Scope: 8 crystals of space group C2/m. Quantities: formation energy, effective electron mass and minimum direct gap. Method: rev-vdW-DF2, run in Quantum ESPRESSO 7.5.

```
crystal      formation energy (eV/atom)  electron mass (mₑ)  minimum direct gap (eV)
Mg3Bi2S2Cl8                     -1.3285               0.929                      1.9
CdSnCl4                         -1.1740               0.646                      3.2
GeSnCl4                         -1.0223               0.564                      2.5
Cd3Bi2S2Cl8                     -1.0064               0.762                      2.7
Hg3Bi2S2Cl8                     -0.8538               1.590                      2.9
PtSn2S6                         -0.5252               0.439                      1.4
PtSnS4                          -0.5071               0.414                      1.2
W2Te3Se                         -0.1368               0.451                      0.9
```

The formation energy is highest for W2Te3Se, at -0.1368 eV/atom, and lowest for Mg3Bi2S2Cl8, at -1.3285 eV/atom. The formation energy and the minimum direct gap tend to move in opposite directions. Where the formation energy is higher, the minimum direct gap is mostly smaller. Compare Hg3Bi2S2Cl8 and Mg3Bi2S2Cl8. The formation energy is -0.8538 eV/atom for Hg3Bi2S2Cl8 and -1.3285 eV/atom for Mg3Bi2S2Cl8, and the minimum direct gap is 2.9 eV for Hg3Bi2S2Cl8 and 1.9 eV for Mg3Bi2S2Cl8. The crystal with the higher formation energy thus has the larger minimum direct gap, against the tendency. Mean formation energy: -1.0770 eV/atom for the 5 crystals that contain chlorine, -0.3897 eV/atom for the rest.